## Point defects in crystals that contain zirconium: change in volume per atom and distance to the site's neighbours

For 8 point defects in crystals that contain zirconium, the change in volume per atom and distance to the site's neighbours given here were computed with PET-OMat-S, using UPET.

| crystal | crystal structure | defect | change in volume (%) | mean distance to neighbours (Å) |
|---|---|---|---|---|
| ZrCrO3 | Pnma | 8.33% N | −2.9 | 2.05 |
| ScZr | P3m1 | 5% W | −1.4 | 3.15 |
| ZrMo2 | cubic Laves | Ti-doped, cell of 24 atoms | −1.0 | 3.16 |
| Zr10AlGaSn6 | P-31m | 5% Hf | −0.1 | 3.04 |
| ZrSi2 | Fddd | Ga-doped, cell of 36 atoms | 0.5 | 3.00 |
| ZrSi2Ge3N8 | R-3m | C-doped, cell of 28 atoms | 0.8 | 1.86 |
| ZrVCoSi2 | I-4m2 | 25% Ge | 1.8 | 2.43 |
| ZrTi2 | P6/mmm | 25% Y | 2.8 | 3.15 |

Whatever the distance to the site's neighbours, the change in volume per atom varies without any evident dependence on it in this set. Separating out the 3 crystals that contain silicon gives a mean distance to the site's neighbours of 2.43 Å for that group and 2.91 Å for the remainder.